## Comparing gap between filled and empty levels and substitution energy across sulfur-doped crystals that contain selenium

The gap between filled and empty levels and substitution energy shown below were not measured but calculated, with r2SCAN in GPAW 26.7.0, for 8 sulfur-doped crystals that contain selenium.

```
crystal    crystal structure                     defect  gap between filled and empty levels (eV)  substitution energy (eV)
Hg4Te3Se               P-43m  S-doped, cell of 32 atoms                                      0.00                     0.159
Hg3Te2Se               I-4m2  S-doped, cell of 30 atoms                                      0.00                     0.139
K3BaSe2Cl             P4/mmm  S-doped, cell of 28 atoms                                      0.00                     2.357
Sb3AsSe3                 R3m  S-doped, cell of 28 atoms                                      0.46                     1.606
Cd2TeSe                  R3m  S-doped, cell of 28 atoms                                      0.61                    −0.004
ZrSe2                 Pca2_1  S-doped, cell of 24 atoms                                      0.92                    −0.396
Zn4TeSe3               P-43m  S-doped, cell of 32 atoms                                      1.74                    −0.969
SrSe               rock salt  S-doped, cell of 32 atoms                                      2.70                    −0.158
```

The substitution energy and the gap between filled and empty levels generally move in opposite directions here: where the substitution energy is higher, the gap between filled and empty levels is usually smaller. Not every pair follows the trend, however. S-doped Sb3AsSe3 has a higher substitution energy than S-doped Hg3Te2Se, with 1.606 eV compared with 0.139 eV, but its gap between filled and empty levels of 0.46 eV is larger than the 0.00 eV of S-doped Hg3Te2Se.